**Table of formation energy, volume per atom and density for crystals that contain hafnium**

Using MACE-MPA-0 as implemented in MACE 0.3.16, the formation energy, volume per atom and density of 9 crystals that contain hafnium were calculated. The results are shown below.

| crystal | formation energy (eV/atom) | volume per atom (Å³) | density (g/cm³) |
|---|---|---|---|
| Zr2HfMoS8 (C2/m) | -1.252 | 22.29 | 4.43 |
| Ba4Zr2HfTiO12 (I4/mmm) | -3.368 | 14.71 | 6.49 |
| HfSnPb2O6 (Fm-3m) | -2.116 | 14.16 | 9.47 |
| HfSn3O8 (C222) | -2.227 | 14.11 | 6.50 |
| LiHf2BiO6 (P4/mmm) | -2.688 | 13.84 | 8.03 |
| Sr3ZrHfRuO9 (P3m1) | -2.935 | 13.81 | 6.23 |
| BaSrHfTiO6 (Pmmm) | -3.377 | 13.59 | 6.69 |
| ZrHfTa2O8 (Pmmm) | -3.134 | 12.51 | 8.40 |
| Hf3TiO8 (P2/m) | -3.559 | 12.21 | 8.06 |

Of all entries, Hf3TiO8 has the smallest volume per atom at 12.21 Å³, and Zr2HfMoS8 the largest at 22.29 Å³. Taken as a whole, the table shows a tendency for the volume per atom to be larger in crystals whose formation energy is higher. Not every pair follows the pattern. For LiHf2BiO6 and Ba4Zr2HfTiO12, the formation energies are -2.688 eV/atom and -3.368 eV/atom, so LiHf2BiO6 has the higher formation energy, yet the volumes per atom are 13.84 Å³ and 14.71 Å³, and the volume per atom of LiHf2BiO6 is the smaller one.